**Formation energy, mean nearest-neighbour distance and c-axis product of resistivity and mean free path for crystals of three elements**

The table below gives calculated formation energy, mean nearest-neighbour distance and c-axis product of resistivity and mean free path for 14 crystals of three elements, obtained with PBE as implemented in VASP.

| crystal | structure | formation energy (eV/atom) | mean nearest-neighbour distance (Å) | c-axis product of resistivity and mean free path (×10⁻¹⁶ Ω m²) |
|---|---|---|---|---|
| Ta2VN3 | P-6 | -1.0722 | 2.0616 | 34.626 |
| HfTiC2 | P4/mmm | -0.8886 | 2.2499 | 24.315 |
| BaRh2B2 | I4/mmm | -0.4937 | 2.3820 | 47.114 |
| TiAl2Rh | R-3m | -0.4262 | 2.6524 | 8.724 |
| TiCrC | P3m1 | -0.3889 | 2.0229 | 20.070 |
| ZrVSi2 | R-3m | -0.3553 | 2.5192 | 14.913 |
| AlCo2Ir | P4/mmm | -0.2130 | 2.5016 | 13.941 |
| CoNi2Pt | R-3m | 0.0110 | 2.5045 | 9.960 |
| FeCo2Ni | P3m1 | 0.0151 | 2.4698 | 9.453 |
| Fe2NiPt | P3m1 | 0.0167 | 2.5598 | 14.557 |
| Cu2SnBi | P-6m2 | 0.0447 | 2.6556 | 12.022 |
| MnFe2Ni | P4mm | 0.0603 | 2.4348 | 10.594 |
| Co2CuAg | P3m1 | 0.2092 | 2.5071 | 13.491 |
| NiCu2Ru | P4/mmm | 0.2875 | 2.5379 | 8.545 |

The largest c-axis product of resistivity and mean free path in the table belongs to BaRh2B2 (47.114 ×10⁻¹⁶ Ω m²), and the smallest to NiCu2Ru (8.545 ×10⁻¹⁶ Ω m²). Sorting the table by formation energy shows that the c-axis product of resistivity and mean free path is mostly smaller where the formation energy is higher, though not in every case. Fe2NiPt and TiAl2Rh go against this tendency. The formation energy of Fe2NiPt is higher (0.0167 eV/atom compared with -0.4262 eV/atom), but its c-axis product of resistivity and mean free path, at 14.557 ×10⁻¹⁶ Ω m², is larger than the 8.724 ×10⁻¹⁶ Ω m² of TiAl2Rh. Averaged over the 5 entries that contain nickel, the c-axis product of resistivity and mean free path is 10.622 ×10⁻¹⁶ Ω m², compared with 21.024 ×10⁻¹⁶ Ω m² for the rest.